## Calculated maximum gap near the Fermi level and defect formation energy of point defects in crystals that contain nitrogen

Below are 10 point defects in crystals that contain nitrogen, each with its maximum gap near the Fermi level and defect formation energy as calculated with PBE in VASP.

```
crystal,crystal structure,defect,max. gap near the Fermi level (eV),defect formation energy (eV)
BC2N,Pmm2,"B-on-C antisite (next to 2 C and 2 N), cell of 32 atoms",1.74,-1.1
YAl2N3,P-3m1,"Y-on-Al antisite, cell of 24 atoms",0.59,0.2
Al2Ga3InN6,P3m1,"O interstitial, cell of 37 atoms",1.16,0.6
SrLiN,P4_2/mmc,"Sr interstitial, cell of 25 atoms",0.35,3.3
ScAlN2,C2/m,"N vacancy, +1% biaxial strain in the (11-20) plane, cell of 35 atoms",0.32,3.6
Mg4Si3SnN8,C2,"Sn-on-Mg antisite (site 1 of 3), cell of 32 atoms",1.60,4.2
YSc6InN8,Cmmm,"In-on-Sc antisite (site 2 of 3), cell of 32 atoms",0.63,4.7
YAlIn2N4,P3m1,"In vacancy (site 2 of 2), +1.5% biaxial strain in the (0001) plane, cell of 31 atoms",0.31,5.7
Ge2SiN4,I-42d,"Ge vacancy, cell of 27 atoms",1.57,7.8
YSc3In2N6,Pmm2,"Sc vacancy (site 1 of 3), cell of 23 atoms",1.66,8.5
```

The maximum gap near the Fermi level ranges from 0.31 eV for the In vacancy in YAlIn2N4 to 1.74 eV for the B-on-C antisite in BC2N. In this table, the maximum gap near the Fermi level and the defect formation energy show no clear relation. The 4 crystals that contain aluminium have a mean maximum gap near the Fermi level of 0.59 eV, the others a mean of 1.26 eV.